Degree of spin polarisation near the Fermi level, net spin moment per atom and Fermi velocity of crystals of space group F-43m

I calculated the degree of spin polarisation near the Fermi level, net spin moment per atom and Fermi velocity of 19 crystals of space group F-43m with r2SCAN, using VASP, and collect the results in the table below. For the geometries, I used structures relaxed beforehand with a different method, PBEsol.

| crystal | degree of spin polarisation (%) | net moment per atom (μB) | mean Fermi velocity (×10⁵ m/s) |
|---|---|---|---|
| TiCoNiRu | 52.94 | 0.70 | 2.239 |
| TaCoNiRu | 52.05 | 0.55 | 1.985 |
| HfCoNiRu | 53.29 | 0.69 | 2.648 |
| CoNi2Ru | 66.11 | 1.26 | 2.314 |
| Mn2CoGe | 56.87 | 1.78 | 2.435 |
| CrFeCoGe | 95.13 | 0.75 | 1.813 |
| CoNiCuRu | 37.50 | 1.09 | 3.354 |
| MnInFeCo | 61.41 | 1.73 | 2.630 |
| MnGaFeCo | 37.70 | 1.47 | 2.316 |
| CoNi2Pd | 70.55 | 0.91 | 3.549 |
| MnCoNi2 | 70.02 | 1.68 | 2.449 |
| AlCoNiRu | 38.76 | 0.69 | 2.501 |
| MnFeCoSn | 51.31 | 1.51 | 2.653 |
| AlCu2Mo | 9.91 | 0.49 | 4.116 |
| MnGaNiPt | 42.51 | 1.13 | 5.068 |
| MnFeCoGe | 82.75 | 1.01 | 1.835 |
| ZnNiAuRh | 75.27 | 0.24 | 2.254 |
| MnCoRuSi | 87.65 | 1.01 | 1.868 |
| VAlFeCo | 93.49 | 0.25 | 2.119 |

The Fermi velocity ranges from 1.813 ×10⁵ m/s for CrFeCoGe to 5.068 ×10⁵ m/s for MnGaNiPt. The degree of spin polarisation near the Fermi level and the Fermi velocity broadly run against each other in this table. A higher degree of spin polarisation near the Fermi level usually comes with a lower Fermi velocity.

This does not hold for CoNi2Pd and MnGaFeCo. Although CoNi2Pd has the higher degree of spin polarisation near the Fermi level (70.55 % against 37.70 %), its Fermi velocity (3.549 ×10⁵ m/s) is higher than that of MnGaFeCo (2.316 ×10⁵ m/s). Averaged over the 16 crystals that contain cobalt, the Fermi velocity is 2.419 ×10⁵ m/s. For the other crystals the mean is 3.813 ×10⁵ m/s.